### Density and volume per atom across crystals of three elements

I ran 10 crystals of three elements through UPET at the PET-OMat-S level. The table gives their density and volume per atom. The mean atomic mass is not a result of the runs. It comes from the formula.

| crystal | density (g/cm³) | mean atomic mass (u) | volume per atom (Å³) |
|---|---|---|---|
| In4SbP3 (P3m1) | 4.860 | 84.25 | 28.782 |
| Y2GeO5 (C2/c) | 4.714 | 41.30 | 14.551 |
| WMoO6 (P4cc) | 5.537 | 46.97 | 14.088 |
| Mg3AsH3 (Pm-3m) | 2.078 | 21.55 | 17.219 |
| Al4SbP3 (Cm) | 2.924 | 40.33 | 22.900 |
| Ti3Co8W (R3m) | 9.109 | 66.58 | 12.137 |
| GeNi2O4 (spinel) | 5.869 | 36.29 | 10.267 |
| TiNi2W (P4/mmm) | 10.885 | 87.27 | 13.314 |
| Cd5Se2S3 (I-4m2) | 4.911 | 81.62 | 27.597 |
| Ta5C2N3 (R-3m) | 14.637 | 97.08 | 11.013 |

For density, Ta5C2N3 is at the top with 14.637 g/cm³. Mg3AsH3 is at the bottom with 2.078 g/cm³. There is a rough inverse trend. A larger volume per atom mostly comes with a lower density.

In4SbP3 and Mg3AsH3 go against this. In4SbP3 has the larger volume per atom of the two (28.782 Å³ against 17.219 Å³), but its density is higher: 4.860 g/cm³ against 2.078 g/cm³. In4SbP3 comes out denser than Mg3AsH3. Its volume per atom is larger, but its mean atomic mass is higher: 84.25 u against 21.55 u. That is the whole reason.